For 12 elemental crystals, the table gives the density and volume per atom as calculated with PBE+D4. The calculations were run in VASP.

| crystal | structure | density (g/cm³) | volume per atom (Å³) |
|---|---|---|---|
| Ir | fcc | 22.6 | 14.1 |
| Pd | hcp | 11.8 | 15.0 |
| Pb | bcc | 11.4 | 30.1 |
| Bi | R-3m | 10.1 | 34.4 |
| Fe | bcc | 8.4 | 11.0 |
| Zn | fcc | 7.5 | 14.5 |
| In | bcc | 7.2 | 26.4 |
| Sc | fcc | 3.1 | 24.3 |
| Sr | I4_1/amd | 2.7 | 53.0 |
| Si | diamond | 2.3 | 19.9 |
| F | Cmce | 2.1 | 15.1 |
| Li | bcc | 0.6 | 20.0 |

In this table, the density and the volume per atom are not related in any clear way. The relation behind all of this is simple. The density equals the mean atomic mass over the volume per atom, and with u and Å³ as units the factor 1.6605 turns it into g/cm³. Ir has the highest density in the table, 22.6 g/cm³, and Li the lowest, 0.6 g/cm³.